The table below collects the calculated Poisson's ratio, lattice parameter a and maximum zone-centre phonon frequency without LO shift of 15 crystals of space group P-6m2 that contain nitrogen, obtained with SevenNet-0 in SevenNet. Only the mean atomic mass was not calculated, since it follows directly from the formula.

| crystal | Poisson's ratio | mean atomic mass (u) | a (Å) | max. phonon at Γ, no LO shift (cm⁻¹) |
|---|---|---|---|---|
| ZrHfN2 | 0.320 | 74.43 | 3.175 | 620.23 |
| Zr3MoN4 | 0.353 | 53.21 | 3.136 | 634.65 |
| Hf3MoN4 | 0.357 | 85.93 | 3.101 | 667.23 |
| TaNb5N6 | 0.371 | 60.79 | 3.042 | 556.65 |
| TaNb3N4 | 0.370 | 64.46 | 3.040 | 557.70 |
| ZrVN2 | 0.349 | 42.55 | 3.022 | 579.39 |
| TiNb2CN2 | 0.309 | 45.62 | 2.993 | 636.17 |
| TiTaCN | 0.327 | 63.71 | 2.983 | 625.74 |
| Ta3Nb2N5 | 0.301 | 79.87 | 2.960 | 604.73 |
| TiNbN2 | 0.307 | 42.20 | 2.930 | 597.92 |
| Ta2VN3 | 0.335 | 75.81 | 2.924 | 561.28 |
| HfWN2 | 0.390 | 97.59 | 2.913 | 725.42 |
| VW2N3 | 0.371 | 76.77 | 2.857 | 574.68 |
| VMo2N3 | 0.355 | 47.48 | 2.834 | 443.73 |
| VCr2N3 | 0.368 | 32.83 | 2.733 | 682.61 |

Here the mean atomic mass and the maximum zone-centre phonon frequency without LO shift appear to vary independently of each other. Splitting the table, the 3 crystals that contain hafnium average 670.96 cm⁻¹ in maximum zone-centre phonon frequency without LO shift, and the rest 587.94 cm⁻¹.